## Volume per atom and density across crystals that contain sulfur

We ran PET-OMAD-S calculations in UPET on 15 crystals that contain sulfur, and the table shows the resulting volume per atom and density. The mean atomic mass in the table was not calculated but simply worked out from each formula.

| crystal | structure | volume per atom (Å³) | density (g/cm³) | mean atomic mass (u) |
|---|---|---|---|---|
| Pb4TeS3 | C2/m | 27.5 | 7.93 | 132 |
| Zn2Hg2Te2SeS | Pmm2 | 27.3 | 6.84 | 112 |
| Pt3SnS4 | Pmmm | 20.2 | 8.57 | 104 |
| YAuS2 | P3m1 | 23.4 | 6.22 | 87 |
| Zn4Te3S | Cm | 25.7 | 5.47 | 85 |
| Tl2SnAs2S6 | P-3 | 24.9 | 5.27 | 79 |
| ZnCd3Se2S2 | Cm | 24.9 | 5.20 | 78 |
| Cs5KS6 | Amm2 | 36.4 | 3.40 | 75 |
| WS3 | ReO3 type | 25.0 | 4.65 | 70 |
| MgZn2HgS4 | Pm | 21.4 | 4.69 | 60 |
| Sr2ZnS3 | Pnma | 22.8 | 4.09 | 56 |
| TaVS5 | I4mm | 30.8 | 3.02 | 56 |
| Ca2SeS | P-6m2 | 29.2 | 2.72 | 48 |
| AlInS3 | R3c | 19.3 | 4.10 | 48 |
| K3Li5S4 | P-43m | 22.6 | 1.72 | 23 |

The volume per atom ranges from 19.3 Å³ for AlInS3 up to 36.4 Å³ for Cs5KS6. No clear trend links the mean atomic mass to the volume per atom in the data shown here.